The table lists the band gap and ionisation energy of 13 single layers, all calculated with WC in Quantum ESPRESSO 7.5. Relaxation of the crystal structures had been done beforehand with PBEsol.

| crystal | band gap (eV) | ionisation energy (eV) |
|---|---|---|
| ScCl3 | 3.957 | 8.13 |
| CdGeCl6 | 2.651 | 7.66 |
| BiSbI6 | 2.285 | 6.18 |
| AsI3 | 2.236 | 6.13 |
| CdGeBr6 | 1.540 | 6.89 |
| Pt3Se4S2 | 1.458 | 5.85 |
| GeSn2S3 | 1.334 | 4.58 |
| SnPbSeS | 1.028 | 4.19 |
| Ge2SeS | 1.019 | 4.40 |
| PbTe | 0.684 | 4.95 |
| ZrSeS | 0.556 | 5.74 |
| MnBiSbTe4 | 0.366 | 4.45 |
| CdGeI6 | 0.366 | 6.02 |

At 8.13 eV, the ionisation energy of ScCl3 is the highest in the set. That of SnPbSeS, 4.19 eV, is the lowest. In general, a higher ionisation energy goes with a larger band gap in this table. With an ionisation energy of 6.02 eV, CdGeI6 exceeds SnPbSeS (4.19 eV) in this respect, yet the band gap of CdGeI6, 0.366 eV, is smaller than that of SnPbSeS, 1.028 eV. Of the entries, 3 contain cadmium, and their mean ionisation energy is 6.86 eV, compared with 5.46 eV for the remaining crystals.